The table lists band gaps for 7 crystals of space group I-4m2 that contain nitrogen, calculated with PBE in FLEUR. Structural relaxation preceded these calculations and was done with PBEsol. Unlike the other columns, the mean atomic mass comes from the formula alone.

| crystal | mean atomic mass (u) | band gap (eV) |
|---|---|---|
| SnSeSN2 | 51.6 | 0.00 |
| B3AsN2 | 22.6 | 0.75 |
| Al3As2N | 40.8 | 0.28 |
| B3PN2 | 15.2 | 1.27 |
| Ti2Mo2CN | 52.3 | 0.00 |
| Al2BN3 | 17.8 | 2.96 |
| B3SbN2 | 30.4 | 0.00 |

The band gap decreases at every step down the group: B3PN2 1.27 eV, B3AsN2 0.75 eV, B3SbN2 0.00 eV. The mean atomic mass and the band gap largely run against each other: a higher mean atomic mass usually comes with a smaller band gap. Al3As2N departs from this. Its mean atomic mass is higher than that of B3SbN2 (40.8 u against 30.4 u), yet its band gap is larger (0.28 eV against 0.00 eV).